### Volume per atom, density and formation energy in a set of crystals of three elements

This table covers volume per atom, density and formation energy for 12 crystals of three elements. The numbers come from calculations. They were run in VASP 6.6.1 with SCAN+rVV10.

```
crystal      structure  volume per atom (Å³)  density (g/cm³)  formation energy (eV/atom)
Mg2TeSe          I-42d                29.378              3.6                      -1.188
GaIn3As4         P-43m                26.500              5.6                      -0.297
Sn2SeS            R-3m                25.574              5.7                      -0.394
SiPbP2           I-42d                22.301              5.5                      -0.023
LiNbSe3            R3c                22.055              5.1                      -0.876
Ba4PbO5           I4/m                20.222              6.9                      -2.537
CsNbO3            P4mm                17.690              5.1                      -2.789
ScRhS     half-Heusler                16.918              5.9                      -1.169
LaInO3            R-3c                13.949              7.2                      -2.872
Ti2WSi6           C222                13.598              6.1                      -0.468
NaNbO3            P4mm                12.335              4.4                      -2.823
LaGaO3            R-3c                11.736              7.3                      -3.086
```

The volume per atom tends to follow the formation energy. Crystals whose formation energy is higher mostly have a volume per atom that is larger. An exception is Ti2WSi6 compared with Ba4PbO5. Its formation energy is higher: -0.468 eV/atom versus -2.537 eV/atom. Its volume per atom is smaller: 13.598 Å³ versus 20.222 Å³. The formation energy of Mg2TeSe is -1.188 eV/atom. The formation energy of ScRhS is -1.169 eV/atom, nearly the same. The volume per atom is 29.378 Å³ for Mg2TeSe and 16.918 Å³ for ScRhS.